Density and mean nearest-neighbour distance for a set of crystals that contain oxygen

Calculations with PET-OMat-S in UPET have given us the density and mean nearest-neighbour distance of 12 crystals that contain oxygen, which are set out in the table below. The mean atomic mass depends only on the formula, so it is not an outcome of the calculations.

| crystal | mean atomic mass (u) | density (g/cm³) | mean nearest-neighbour distance (Å) |
|---|---|---|---|
| Ba2IrO4 (I4/mmm) | 75.8 | 7.9 | 2.24 |
| Ba3Sn2O7 (I4/mmm) | 63.5 | 6.5 | 2.26 |
| TaFeSn2O6 (P4/mmm) | 57.0 | 7.3 | 2.13 |
| La3VO6 (P-62m) | 56.4 | 4.6 | 2.16 |
| CrReO4 (P-43m) | 50.4 | 5.7 | 1.84 |
| GeSn3O8 (Cmmm) | 46.4 | 6.5 | 2.00 |
| TiNbO4 (I-4m2) | 34.1 | 4.4 | 2.01 |
| Na2CoGeO4 (P-3m1) | 30.2 | 3.9 | 2.03 |
| Ca5ZnO6 (P-6m2) | 30.1 | 3.1 | 2.24 |
| MgMnO2 (R-3m) | 27.8 | 4.4 | 2.17 |
| TiV3O8 (Cm) | 27.4 | 3.8 | 1.85 |
| Si3GeO8 (C2) | 23.7 | 2.6 | 1.64 |

The highest density in the table belongs to Ba2IrO4 (7.9 g/cm³), and the lowest to Si3GeO8 (2.6 g/cm³). As the density becomes higher, the mean atomic mass generally becomes higher as well, though a few crystals may depart from this pattern. The comparison between GeSn3O8 and La3VO6 runs the other way. Although the density of GeSn3O8 is higher, at 6.5 g/cm³ against 4.6 g/cm³, its mean atomic mass is lower, at 46.4 u against 56.4 u. Density is the mean atomic mass divided by the volume per atom, so La3VO6 can have heavier atoms than GeSn3O8 and still be less dense if they occupy enough space. This is the case here, with a volume per atom of 20.42 Å³ for La3VO6 compared with 11.88 Å³ for GeSn3O8. For the rest of the table the mean density is 4.5 g/cm³, whereas for the 3 crystals that contain tin it is 6.8 g/cm³.